## Computed band gap, maximum zone-centre phonon frequency without LO shift and elastic constant C11 of selected crystals of four elements

The band gap, maximum zone-centre phonon frequency without LO shift and elastic constant C11 shown for the following 7 crystals of four elements were obtained by calculation, with PBEsol as the method and VASP as the code.

\begin{tabular}{lrrrr}
\hline
crystal & structure & band gap (eV) & max. phonon at Γ, no LO shift (cm⁻¹) & C11 (GPa) \\
\hline
CaCoNiGe2 & I-4m2 & 0.00 & 279 & 169 \\
NbVCO & P3m1 & 0.00 & 704 & 496 \\
K2Na2I2O & I4/mmm & 1.41 & 385 & 34 \\
TiTaAlRu & P4mm & 0.00 & 291 & 318 \\
NaTi2BiO6 & Fm-3m & 1.51 & 869 & 343 \\
MgAg2C2O6 & R-3 & 1.31 & 1385 & 175 \\
LuNi2B2C & I4/mmm & 0.00 & 1310 & 299 \\
\hline
\end{tabular}

There is no clear connection between the elastic constant C11 and the maximum zone-centre phonon frequency without LO shift of these crystals. Of all entries, K2Na2I2O shows the lowest elastic constant C11, 34 GPa, while NbVCO shows the highest, 496 GPa.